**Crystals that contain cobalt: calculated density, formation energy and mean nearest-neighbour distance**

For 12 crystals that contain cobalt, the table reports the density, formation energy and mean nearest-neighbour distance. All entries come from revPBE calculations that we run in SIESTA.

| crystal | density (g/cm³) | formation energy (eV/atom) | mean nearest-neighbour distance (Å) |
|---|---|---|---|
| TiAlCoPt (Pmmm) | 9.47 | -0.6709 | 2.6471 |
| HfCo3P2 (P6/mmm) | 9.15 | -0.6155 | 2.3669 |
| HfCo3B2 (P6/mmm) | 9.99 | -0.5588 | 2.2012 |
| Co3PtSi3Ge (Pm) | 8.28 | -0.4247 | 2.3320 |
| Co3NiSi8 (Cmmm) | 4.84 | -0.3892 | 2.3286 |
| CoNiSiGe (Pmn2_1) | 7.01 | -0.3204 | 2.3305 |
| Al3In3Co2Au2 (Pm) | 8.34 | -0.1344 | 2.5739 |
| VCoNi3Mo (C2) | 8.74 | -0.1076 | 2.5483 |
| Al3In3Co2Cu2 (Pm) | 6.53 | -0.0815 | 2.5349 |
| HfCo3C2 (P6/mmm) | 10.47 | -0.0729 | 2.1618 |
| TiCo4Mo (F-43m) | 8.56 | -0.0686 | 2.4832 |
| Ta4Co7Ag (C2/m) | 12.69 | 0.0064 | 2.5002 |

Across the table, the mean nearest-neighbour distance gives no clear indication of the density.